For 6 crystals that contain zinc, the effective electron mass and minimum direct gap were calculated with LDA using SIESTA, and the results are collected in the table below. Each crystal structure was first relaxed with HSE06, and the calculations were then performed on the relaxed structures. No calculation was needed for the mean atomic mass, which is obtained from the formula.

```
crystal       structure  mean atomic mass (u)  electron mass (mₑ)  minimum direct gap (eV)
ZnGa2CdCu2S6         P1                    53                 0.1                     0.51
Zn2Cd2SeS3          R3m                    66                 0.1                     1.10
MgZnSe2             R3m                    62                 0.1                     1.58
ZnS              P6_3mc                    49                 0.2                     2.03
ZnAlNO           Pmc2_1                    31                 0.3                     2.54
ZnGeO3              R-3                    37                 0.2                     2.72
```

There is a general tendency for the minimum direct gap to rise with the effective electron mass: a larger effective electron mass mostly goes with a larger minimum direct gap. Compare ZnAlNO with ZnGeO3: ZnAlNO has the larger effective electron mass (0.3 mₑ against 0.2 mₑ) but the smaller minimum direct gap (2.54 eV against 2.72 eV). The largest minimum direct gap here is that of ZnGeO3, 2.72 eV, and the smallest is found for ZnGa2CdCu2S6, 0.51 eV.